## Change in volume per atom and distance to the site's neighbours of chlorine-doped crystals

This table gives change in volume per atom and distance to the site's neighbours for 12 chlorine-doped crystals, all values calculated with MACE-MPA-0 in MACE.

```
crystal      crystal structure                                                               defect  change in volume (%)  mean distance to neighbours (Å)
MgSe                  wurtzite                                           Cl-doped, cell of 36 atoms                 -0.64                             2.79
Zn3CdSeS3                   Cm  Cl-doped, +1.6% biaxial strain in the (001) plane, cell of 32 atoms                  0.12                             2.70
Cd3Hg2Te5                  R3m                                           Cl-doped, cell of 30 atoms                  0.89                             3.12
Cd3Hg3Se4S2               P3m1                                           Cl-doped, cell of 36 atoms                  1.00                             3.01
Cd5SeS4                    R3m                                           Cl-doped, cell of 30 atoms                  1.25                             2.86
Cu2SiS3                 Cmc2_1                                           Cl-doped, cell of 36 atoms                  1.67                             2.74
Sn2TeS3                   Ima2                                           Cl-doped, cell of 24 atoms                  2.71                             2.90
LiNbO3                     R3c                                           Cl-doped, cell of 40 atoms                  3.03                             2.44
In2CO                     P3m1                                           Cl-doped, cell of 36 atoms                  3.17                             2.66
MgZnO2                    P3m1                                           Cl-doped, cell of 36 atoms                  3.53                             2.45
WO3                     P4/nmm                                           Cl-doped, cell of 32 atoms                  4.30                             2.35
Ca3SiO5                    R3m                                           Cl-doped, cell of 27 atoms                  4.68                             2.21
```

Crystals with a larger distance to the site's neighbours generally have a smaller change in volume per atom. Cl-doped Sn2TeS3 departs from this: its distance to the site's neighbours is larger than that of Cl-doped Zn3CdSeS3 (2.90 Å against 2.70 Å), yet its change in volume per atom is larger (2.71 % against 0.12 %).

The change in volume per atom averages 3.74 % among the 5 crystals that contain oxygen and 1.00 % among the rest. Among these crystals the change in volume per atom is largest for Cl-doped Ca3SiO5 (4.68 %) and smallest for Cl-doped MgSe (-0.64 %).